### Mean nearest-neighbour distance and density of crystals of space group Pm, as calculated

For 11 crystals of space group Pm we calculated the mean nearest-neighbour distance and density with PBEsol in CP2K, and the table collects the results. We didn't compute the mean atomic mass. It is set by the formula of each crystal.

```
crystal        mean nearest-neighbour distance (Å)  density (g/cm³)  mean atomic mass (u)
Ti2NiPdSi4                                  2.4009              5.4                  46.6
Ni6Pd2Si7Ge                                 2.3115              6.7                  52.1
Ti3WSi2Ge2                                  2.6232              7.2                  66.1
Ti2NiPtSi2Ge2                               2.4750              7.6                  68.9
CoNi2PtGe4                                  2.3649              9.7                  82.7
Ni8Si7Ge                                    2.2773              6.3                  46.2
SiGe                                        2.3983              3.8                  50.4
Zr2TiTaSi4                                  2.5374              6.7                  65.5
ZrCrO5                                      1.8009              4.3                  31.9
Ta2VCN2                                     2.0501             11.8                  75.5
Al3GaSbAs2P                                 2.4561              3.9                  56.7
```

In general, a higher density comes with a higher mean atomic mass in this table, with some exceptions. Not every pair fits. For Ni8Si7Ge the density is 6.3 g/cm³ and for Al3GaSbAs2P it is 3.9 g/cm³, so Ni8Si7Ge is ahead there. Its mean atomic mass, however, is lower: 46.2 u for Ni8Si7Ge, 56.7 u for Al3GaSbAs2P. Here Al3GaSbAs2P has heavier atoms than Ni8Si7Ge and is still less dense. The explanation is the volume: each atom of Al3GaSbAs2P takes 24.149 Å³, each atom of Ni8Si7Ge only 12.113 Å³. Density is mean atomic mass divided by volume per atom, so nothing else is needed. Look also at ZrCrO5 and SiGe. Here ZrCrO5 has the higher density, 4.3 g/cm³ against 3.8 g/cm³, while its mean atomic mass, at 31.9 u, is lower than that of SiGe, which is 50.4 u. The volume per atom of SiGe is 21.911 Å³, against 12.204 Å³ for ZrCrO5. That is why SiGe is less dense even though its atoms are heavier, since density is mean atomic mass divided by volume per atom. If you scan the density column, the top value belongs to Ta2VCN2 with 11.8 g/cm³ and the bottom value to SiGe with 3.8 g/cm³.